Here we report calculated elastic constant C12, shear modulus, elastic constant C13 and band gap for 6 crystals of space group I4/mmm. All values come from PBE calculations run in the unnamed plane-wave code.

| crystal | C12 (GPa) | shear modulus (GPa) | C13 (GPa) | band gap (eV) |
|---|---|---|---|---|
| Cs2RbI3 | 8.8 | 4.2 | 2.87 | 3.8 |
| Sc2InN3 | 68.4 | 122.1 | 117.08 | 0.6 |
| Cs2RbBr3 | 10.6 | 5.4 | 3.95 | 4.2 |
| Cs2RbCl3 | 12.2 | 6.4 | 5.05 | 4.8 |
| Cs2RbF3 | 17.5 | 10.3 | 12.26 | 5.2 |
| Sc4GaN5 | 63.0 | 142.6 | 121.02 | 0.2 |

Crystals with a higher elastic constant C12 mostly show a higher elastic constant C13 too, although not every pair need follow this. The trend does not hold for Sc2InN3 and Sc4GaN5. Although the elastic constant C12 of Sc2InN3 is higher (68.4 GPa versus 63.0 GPa), its elastic constant C13 (117.08 GPa) is lower than that of Sc4GaN5 (121.02 GPa).

For Cs2RbF3 17.5 GPa, Cs2RbCl3 12.2 GPa, Cs2RbBr3 10.6 GPa, Cs2RbI3 8.8 GPa, which differ only in one element taken further down the same group, each step brings a decrease in the elastic constant C12. Looking at the elastic constant C12, the largest value belongs to Sc2InN3 (68.4 GPa) and the smallest to Cs2RbI3 (8.8 GPa).